Point defects in crystals that contain silicon: change in volume per atom, distance to the site's neighbours and substitution energy

For 15 point defects in crystals that contain silicon, the table gives the change in volume per atom, distance to the site's neighbours and substitution energy obtained from PBEsol calculations in GPAW.

```json
[
  {"crystal": "Si5GeSn2", "crystal structure": "Cmm2", "defect": "Sb-doped, cell of 32 atoms", "change in volume (%)": 1.506, "mean distance to neighbours (Å)": 2.70, "substitution energy (eV)": 0.61},
  {"crystal": "SrSi2", "crystal structure": "P4_132", "defect": "Pb-doped, cell of 24 atoms", "change in volume (%)": 3.509, "mean distance to neighbours (Å)": 2.68, "substitution energy (eV)": 0.80},
  {"crystal": "Si6GeSn", "crystal structure": "P-42m", "defect": "Bi-doped, cell of 32 atoms", "change in volume (%)": 0.337, "mean distance to neighbours (Å)": 2.64, "substitution energy (eV)": 0.97},
  {"crystal": "SiGe2Sn", "crystal structure": "R3m", "defect": "Sb-doped, cell of 28 atoms", "change in volume (%)": 0.377, "mean distance to neighbours (Å)": 2.64, "substitution energy (eV)": 0.54},
  {"crystal": "WSi2", "crystal structure": "I4/mmm", "defect": "Ta-doped, −0.5% biaxial strain in the (001) plane, cell of 27 atoms", "change in volume (%)": 0.529, "mean distance to neighbours (Å)": 2.62, "substitution energy (eV)": -0.17},
  {"crystal": "CoSi", "crystal structure": "P2_13", "defect": "Ge-doped, cell of 32 atoms", "change in volume (%)": 0.775, "mean distance to neighbours (Å)": 2.56, "substitution energy (eV)": 0.97},
  {"crystal": "Si7Ge", "crystal structure": "P-42m", "defect": "Sb-doped, −2.25% biaxial strain in the (001) plane, cell of 32 atoms", "change in volume (%)": 0.920, "mean distance to neighbours (Å)": 2.55, "substitution energy (eV)": 0.87},
  {"crystal": "ZrCuSi2", "crystal structure": "P4/nmm", "defect": "Li-doped, cell of 32 atoms", "change in volume (%)": 0.126, "mean distance to neighbours (Å)": 2.50, "substitution energy (eV)": 0.30},
  {"crystal": "Si3Ge5", "crystal structure": "P3m1", "defect": "As-doped, cell of 32 atoms", "change in volume (%)": 0.415, "mean distance to neighbours (Å)": 2.48, "substitution energy (eV)": 0.42},
  {"crystal": "Si", "crystal structure": "R-3", "defect": "Ga-doped, cell of 32 atoms", "change in volume (%)": 0.109, "mean distance to neighbours (Å)": 2.45, "substitution energy (eV)": 0.47},
  {"crystal": "SiGe3", "crystal structure": "P-6m2", "defect": "Ga-doped, cell of 32 atoms", "change in volume (%)": 0.454, "mean distance to neighbours (Å)": 2.43, "substitution energy (eV)": 0.13},
  {"crystal": "NiSi2", "crystal structure": "fluorite", "defect": "Ge-doped, cell of 24 atoms", "change in volume (%)": 0.929, "mean distance to neighbours (Å)": 2.38, "substitution energy (eV)": 0.45},
  {"crystal": "SiGe", "crystal structure": "C2/m", "defect": "P-doped, cell of 32 atoms", "change in volume (%)": -0.552, "mean distance to neighbours (Å)": 2.36, "substitution energy (eV)": 0.35},
  {"crystal": "Si2GeC", "crystal structure": "P3m1", "defect": "Al-doped, cell of 36 atoms", "change in volume (%)": -1.013, "mean distance to neighbours (Å)": 1.96, "substitution energy (eV)": -0.23},
  {"crystal": "SiC", "crystal structure": "zinc blende", "defect": "N-doped, cell of 54 atoms", "change in volume (%)": -0.516, "mean distance to neighbours (Å)": 1.92, "substitution energy (eV)": -0.92}
]
```

At 2.70 Å, the distance to the site's neighbours of Sb-doped Si5GeSn2 is the largest in the set. That of N-doped SiC, 1.92 Å, is the smallest. Taken over the whole table, a higher substitution energy is mostly found together with a larger distance to the site's neighbours. Compare Ta-doped WSi2 and Ga-doped Si. Although the distance to the site's neighbours of Ta-doped WSi2 is larger (2.62 Å against 2.45 Å), its substitution energy (−0.17 eV) is lower than the 0.47 eV of Ga-doped Si. The 3 crystals that contain tin have a mean distance to the site's neighbours of 2.66 Å, the others one of 2.41 Å. Bi-doped Si6GeSn and Ta-doped WSi2 have nearly the same distance to the site's neighbours (2.64 Å and 2.62 Å) but clearly different substitution energies: 0.97 eV and −0.17 eV.

For the defects, which are neutral, the energies assume that atoms are exchanged with the pure elements.